For 13 crystals that contain copper we calculated the minimum direct gaps with PBEsol, using FLEUR, and the results are collected in the following table. The geometries were not relaxed in this step, but earlier with PBE. Note for the mean atomic mass: it comes from the formula alone, not from the calculations.

```
crystal             mean atomic mass (u)  minimum direct gap (eV)
CuAuI2 (P3m1)                     128.58                     0.17
Rb3K3Cu2O2 (P-4m2)                 53.28                     0.24
CuBiSeO (P4/nmm)                   91.87                     0.24
CuAgO (Cmme)                       62.47                     0.24
CuBr (wurtzite)                    71.72                     0.33
CuCl (wurtzite)                    49.50                     0.44
CuAuCl2 (P4/mmm)                   82.85                     0.86
CuI (wurtzite)                     95.22                     1.02
ScInCu2O4 (P2/m)                   43.86                     1.25
LiCuBrCl (R3m)                     46.46                     1.27
CuScO2 (P3m1)                      35.12                     1.29
AlCuS2 (I-42d)                     38.66                     1.53
AlCuO2 (R-3m)                      30.63                     2.54
```

Of the crystals in the table, AlCuO2 has the largest minimum direct gap, at 2.54 eV, and CuAuI2 has the smallest minimum direct gap, at 0.17 eV. On the whole, the minimum direct gap goes down as the mean atomic mass goes up: where the mean atomic mass is higher, the minimum direct gap tends to be smaller.

The tendency does not hold everywhere. Compare CuI and Rb3K3Cu2O2: the mean atomic mass is 95.22 u for CuI and 53.28 u for Rb3K3Cu2O2, while the minimum direct gap is 1.02 eV for CuI and 0.24 eV for Rb3K3Cu2O2, so the minimum direct gap of CuI is larger. The series CuCl 0.44 eV, CuBr 0.33 eV, CuI 1.02 eV swaps one element for the next one down its group, and the minimum direct gap goes up at some steps and down at others.